## Table: electron affinity, band gap and ionisation energy for films with (10-10) faces

The table below lists the electron affinity, band gap and ionisation energy of 9 films with (10-10) faces, all calculated with HSE06@PBE in GPAW. The crystal structures had been relaxed with PBE before these calculations.

```
crystal,crystal structure,film,electron affinity (eV),band gap (eV),ionisation energy (eV)
SiGe(10-10),R-3m,"3.4 Å, H-capped",2.61,3.068,5.7
CdS(10-10),wurtzite,3.6 Å,3.58,2.867,6.4
Li3Al2GaO6(10-10),P31m,13.9 Å,3.72,3.469,7.2
GaP(10-10),wurtzite,6.7 Å,3.48,2.301,5.8
LiMgP(10-10),P-62m,17.0 Å,3.14,1.143,4.3
MgZn3O4(10-10),–,"11 Å, Mg at the surface",3.82,2.823,6.6
Mg3Cd3Te2SeS3(10-10),P31m,19.5 Å,4.15,2.244,6.4
CsInI2(10-10),P-3m1,13.4 Å,2.47,3.120,5.6
AlGa5N6(10-10),P31m,9.6 Å,3.63,3.151,6.8
```

There is a rough trend that the ionisation energy is higher where the electron affinity is larger. Mg3Cd3Te2SeS3(10-10) and AlGa5N6(10-10) go the other way. Although the electron affinity of Mg3Cd3Te2SeS3(10-10) (4.15 eV) is larger than that of AlGa5N6(10-10) (3.63 eV), the ionisation energy of Mg3Cd3Te2SeS3(10-10) (6.4 eV) is lower than that of AlGa5N6(10-10) (6.8 eV). In terms of electron affinity, CsInI2(10-10) sits at the low end with 2.47 eV and Mg3Cd3Te2SeS3(10-10) at the high end with 4.15 eV.